Electron affinity and ionisation energy of films that contain oxygen

I calculated the electron affinity and ionisation energy of 18 films that contain oxygen with LDA, using VASP, and collect the results in the table below. All calculations start from structures that I relaxed previously with PBEsol.

```
crystal         crystal structure    film  electron affinity (eV)  ionisation energy (eV)
NaLaO2(11-20)                R-3m   7.3 Å                   1.562                     4.0
K2PdO2(010)                  Immm   5.3 Å                   1.770                     1.9
Y2SO2(11-20)                P-3m1   5.6 Å                   2.480                     4.4
HfO2(100)                P4_2/nmc   5.3 Å                   2.481                     5.0
LiAlO2(001)              P4_12_12   4.7 Å                   2.919                     6.4
MgO(110)                rock salt   6.0 Å                   3.075                     5.0
MgSnO2(010)                P2_1/m   3.5 Å                   3.326                     5.0
Bi2SeO2(101)               I4/mmm  11.1 Å                   3.567                     4.8
ScAuO2(10-10)            P6_3/mmc  13.9 Å                   3.595                     5.5
Al2O3(0001)                P3_121   8.3 Å                   3.859                     7.3
ZrO2(100)                  Pca2_1   7.9 Å                   4.148                     7.6
Li2SnO3(100)               Cmc2_1  10.1 Å                   4.254                     6.5
Ag2O(111)                   Pn-3m   8.2 Å                   4.912                     5.5
TaVO5(010)                 P2_1/m   7.4 Å                   5.301                     6.9
MgSnO3(11-20)                 R-3  10.6 Å                   5.781                     7.1
HfSnO4(100)                  Cmmm  13.6 Å                   6.430                     7.8
Ti2GeSnO8(010)               Immm   9.8 Å                   6.820                     7.8
SnO2(100)                P4_2/mnm  11.9 Å                   6.910                     8.3
```

I observe a general tendency for the electron affinity to be larger in crystals whose ionisation energy is higher, with some exceptions. An exception is LiAlO2(001): its ionisation energy of 6.4 eV is higher than that of Bi2SeO2(101) (4.8 eV), but its electron affinity is smaller, 2.919 eV compared with 3.567 eV.